Table of minimum optical phonon frequency, maximum zone-centre phonon frequency without LO shift and mean nearest-neighbour distance for crystals of two elements

The table lists minimum optical phonon frequency, maximum zone-centre phonon frequency without LO shift and mean nearest-neighbour distance for 12 crystals of two elements, calculated at the optB88-vdW level with CP2K.

```
crystal,min. optical phonon at Γ (cm⁻¹),"max. phonon at Γ, no LO shift (cm⁻¹)",mean nearest-neighbour distance (Å)
TaAu2 (I4/mmm),109,145,2.850
Hf2Au (I4/mmm),77,160,2.973
AlIn (R-3m),38,177,3.198
CdCl2 (R-3m),130,225,2.674
SrGa2 (P6/mmm),67,241,2.843
SrAl2 (cubic Laves),129,273,3.103
NbZn2 (cubic Laves),102,330,2.672
TiAl2 (Cmmm),205,335,2.729
Ag3P (ReO3 type),-63,342,2.426
Si5Ge3 (Cmm2),95,474,2.398
TaN (WC type),511,527,2.231
YH2 (fluorite),906,1131,2.238
```

As a rule, though not strictly, the maximum zone-centre phonon frequency without LO shift falls as the mean nearest-neighbour distance rises in this table. AlIn and TaAu2 go against this tendency: AlIn has the larger mean nearest-neighbour distance (3.198 Å against 2.850 Å), yet its maximum zone-centre phonon frequency without LO shift is higher (177 cm⁻¹ against 145 cm⁻¹). The mean nearest-neighbour distances span 2.231 Å (TaN) to 3.198 Å (AlIn). TaN and YH2 nearly match in mean nearest-neighbour distance, at 2.231 Å and 2.238 Å, while their maximum zone-centre phonon frequencies without LO shift of 527 cm⁻¹ and 1131 cm⁻¹ are well apart. Imaginary phonon frequencies appear in this table with a negative sign. A structure with such frequencies is not stable in this form.